**Computed gap between filled and empty levels and maximum atomic spin moment for point defects in crystals that contain bromine**

The 8 point defects in crystals that contain bromine in the table below were treated with r2SCAN+D3(BJ) in VASP, and their calculated gap between filled and empty levels and maximum atomic spin moment are listed.

\begin{tabular}{lrrrr}
\hline
crystal & crystal structure & defect & gap between filled and empty levels (eV) & max. spin moment of an atom (μB) \\
\hline
BeBr2 & Ibam & 5\% Se & 1.4 & 0.5 \\
H6C6Br3N & P2\_1/m & H vacancy (site 3 of 5), cell of 31 atoms & 2.3 & 0.5 \\
BiSBr & Pnma & Se-doped, cell of 24 atoms & 0.7 & 0.5 \\
NbBr4 & C2/m & 12.5\% Te & 0.4 & 0.4 \\
SbBr3 & R-3 & Sn-doped, cell of 32 atoms & 0.5 & 0.3 \\
BiBr3 & C2/m & Si-doped, cell of 32 atoms & 0.6 & 0.3 \\
Bi2BrClO2 & P4mm & Pb-doped, cell of 24 atoms & 0.1 & 0.2 \\
NaBiAsBr & R3m & As vacancy, cell of 27 atoms & 0.0 & 0.1 \\
\hline
\end{tabular}

Values of the gap between filled and empty levels range from 0.0 eV for the As vacancy in NaBiAsBr to 2.3 eV for the H vacancy in H6C6Br3N. The maximum atomic spin moment and the gap between filled and empty levels broadly increase together across the table. This tendency is not without exceptions. NbBr4 with 12.5% Te has a larger maximum atomic spin moment than Si-doped BiBr3 (0.4 μB against 0.3 μB), yet its gap between filled and empty levels is smaller (0.4 eV against 0.6 eV).